Table of Young's modulus and longitudinal speed of sound: crystals of space group R3m

The table lists 7 crystals of space group R3m with their Young's modulus and longitudinal speed of sound, all calculated with Stillinger-Weber in LAMMPS.

```
crystal      Young's modulus (GPa)  longitudinal speed of sound (km/s)
Hg5Te2Se2S                    44.2                               2.947
Cd5Te4Se                      55.6                               3.539
Cd5Te2Se2S                    65.9                               3.827
Zn5Te2Se2S                    93.5                               5.074
Cd7Se3S4                      90.7                               4.506
Cd3HgTe3S                     55.3                               3.453
Zn6CdTe4Se3                   67.5                               4.172
```

No crystal here has a Young's modulus above that of Zn5Te2Se2S, which is 93.5 GPa, and none has one below that of Hg5Te2Se2S, which is 44.2 GPa. There are no exceptions in this table: the order by longitudinal speed of sound matches the order by Young's modulus throughout. Replacing one element by the next heavier one of its group lowers the Young's modulus each time: Zn5Te2Se2S 93.5 GPa, Cd5Te2Se2S 65.9 GPa, Hg5Te2Se2S 44.2 GPa.